### Crystals that contain silicon: volume per atom, shear modulus, longitudinal speed of sound and transverse speed of sound

We calculated the volume per atom, shear modulus, longitudinal speed of sound and transverse speed of sound of 8 crystals that contain silicon with PET-OMAD-S, using UPET, and collected the results in the table below.

```
crystal      structure  volume per atom (Å³)  shear modulus (GPa)  longitudinal speed of sound (km/s)  transverse speed of sound (km/s)
AlAgSiTe3Se         P1                  28.2                18.74                                3.31                              1.89
Hf2TaNbSi4        Pmmm                  16.3                52.13                                4.86                              2.35
Hf3Ti2SiC6        P31m                  13.1                71.88                                6.02                              3.05
ZrMoSi2Ge2        Amm2                  15.4                87.25                                6.14                              3.54
Si5Sn             P2/m                  22.0                41.22                                6.34                              3.56
Ta2NbSi6          C222                  14.3               124.27                                6.50                              3.94
NbWSi3Ge          Amm2                  14.2               135.52                                6.55                              4.01
ZrHfSi2O8        I-4m2                  10.8               103.62                                7.82                              4.22
```

The volume per atom and the shear modulus mostly move in opposite directions here. A crystal with a larger volume per atom usually has a lower shear modulus. For Ta2NbSi6 against Hf3Ti2SiC6 it works the other way: the larger volume per atom belongs to Ta2NbSi6 (14.3 Å³ against 13.1 Å³), but the shear modulus of Ta2NbSi6 is higher (124.27 GPa against 71.88 GPa). Among the 3 crystals that contain hafnium, the mean volume per atom comes to 13.4 Å³. The other crystals reach a mean of 18.8 Å³.